**Calculated surface energy and mean nearest-neighbour distance for films that contain tellurium**

The surface energy and mean nearest-neighbour distance of 8 films that contain tellurium were calculated with MACE-MPA-0, using MACE 0.3.16, and are collected in the table.

| crystal | crystal structure | film | surface energy (J/m²) | mean nearest-neighbour distance (Å) |
|---|---|---|---|---|
| TaReTe2S2(110) | Imm2 | 5.1 Å | 0.431 | 2.4769 |
| Pb3TeSe2(100) | Immm | 6.7 Å | 0.403 | 3.0233 |
| Sc2GeTe3Se(010) | Imm2 | 8.8 Å | 0.257 | 2.7306 |
| MgCdTe2(110) | I-42d | 6.9 Å | 0.240 | 2.7792 |
| SnPbTe2(010) | C2/m | 9.2 Å | 0.179 | 3.0249 |
| BeCd4Te3Se2(010) | Cm | 8.6 Å | 0.175 | 2.5620 |
| CdSnTe3(11-20) | R3m | 8.9 Å | -0.008 | 2.8769 |
| TeS3(111) | Im-3m | 6.4 Å | -0.204 | 2.4303 |

SnPbTe2(010) has the largest mean nearest-neighbour distance in the table (3.0249 Å), and TeS3(111) the smallest mean nearest-neighbour distance (2.4303 Å). In this set, mean nearest-neighbour distance and surface energy do not appear to be related in any clear way.